# Calculated Debye temperature and elastic constant C44 for crystals that contain chromium

Calculated with PET-OMat-S in UPET 0.3.1, the Debye temperature and elastic constant C44 of 8 crystals that contain chromium are collected in the table below.

```
crystal    structure  elastic Debye temperature (K)  C44 (GPa)
CrCdTeSe         R3m                         142.50          7
VCr3Te6          R-3                         251.14         41
CrCoIrPb       F-43m                         253.45         74
GdCrGe3     P6_3/mmc                         303.28         40
NbCrW2P2        P4mm                         449.79         98
VMn4Cr2W        R-3m                         470.28        103
HfTi3CrN5       I4mm                         665.13        103
TiCrN2        P4/mmm                         756.37        105
```

The highest elastic constant C44 in the table belongs to TiCrN2 (105 GPa), the lowest to CrCdTeSe (7 GPa). As a rule, a higher Debye temperature goes with a higher elastic constant C44 in this table, though not in every case. One exception is GdCrGe3: its Debye temperature is higher than that of VCr3Te6 (303.28 K against 251.14 K), yet its elastic constant C44 is lower (40 GPa against 41 GPa).